The table below lists the work function, density of states near the Fermi level and energy above the bulk of 7 sheets that contain tungsten, all calculated with r2SCAN+D3(BJ) in GPAW.

```
crystal,form,work function (eV),DOS within 0.2 eV of the Fermi level (states/eV per atom),energy above the bulk (J/m²)
TaWS4,single layer,5.991,0.38,0.484
WMoTe4,2 layers,4.665,0.16,0.438
ReWS4,single layer,4.409,0.51,0.487
NbWS4,2 layers,6.101,0.41,0.485
ReWMo2S8,single layer,4.219,0.29,0.439
NbWSe4,single layer,5.490,0.48,0.473
VWS4,2 layers,6.033,0.44,0.509
```

Crystals with a higher energy above the bulk mostly have a higher density of states near the Fermi level as well, although the trend is not strict. One exception to this is NbWS4, which has a higher energy above the bulk than NbWSe4 (0.485 J/m² against 0.473 J/m²), yet its density of states near the Fermi level of 0.41 states/eV per atom is lower than the 0.48 states/eV per atom of NbWSe4. Of all the crystals in the table, ReWS4 has the highest density of states near the Fermi level at 0.51 states/eV per atom, while WMoTe4 has the lowest at 0.16 states/eV per atom.